For 7 crystals that contain lead, we collect here the density, volume per atom and formation energy as obtained from r2SCAN calculations carried out in VASP 6.6.1.

| crystal | density (g/cm³) | volume per atom (Å³) | formation energy (eV/atom) |
|---|---|---|---|
| CaSn2PbO6 (Fm-3m) | 7.239 | 13.32 | −1.968 |
| BeSn2Pb2Te5 (P4mm) | 7.115 | 30.31 | −0.014 |
| CaPb3F8 (Pm-3m) | 6.907 | 16.30 | −2.993 |
| AgPbBO4 (I-4) | 6.620 | 13.97 | −1.293 |
| Zn3Pb3Te5S (P3m1) | 5.903 | 34.88 | −0.423 |
| K2CuPbBr6 (Fm-3m) | 4.237 | 32.47 | −1.296 |
| CaPbPBr (Pmm2) | 3.834 | 38.78 | −0.956 |

The density and the volume per atom broadly move in opposite directions: where the density is higher, the volume per atom is usually smaller. Among the departures from this tendency is BeSn2Pb2Te5. Its density of 7.115 g/cm³ exceeds the 6.620 g/cm³ of AgPbBO4, whereas its volume per atom (30.31 Å³) is larger than the 13.97 Å³ found for AgPbBO4. Comparing BeSn2Pb2Te5 with AgPbBO4, the larger volume per atom of BeSn2Pb2Te5 would by itself lower its density. Its mean atomic mass of 130 u, however, exceeds the 56 u of AgPbBO4, and since density is the ratio of the two, BeSn2Pb2Te5 ends up the denser. Among these crystals, CaSn2PbO6 has the highest density, at 7.239 g/cm³, while CaPbPBr has the lowest, at 3.834 g/cm³.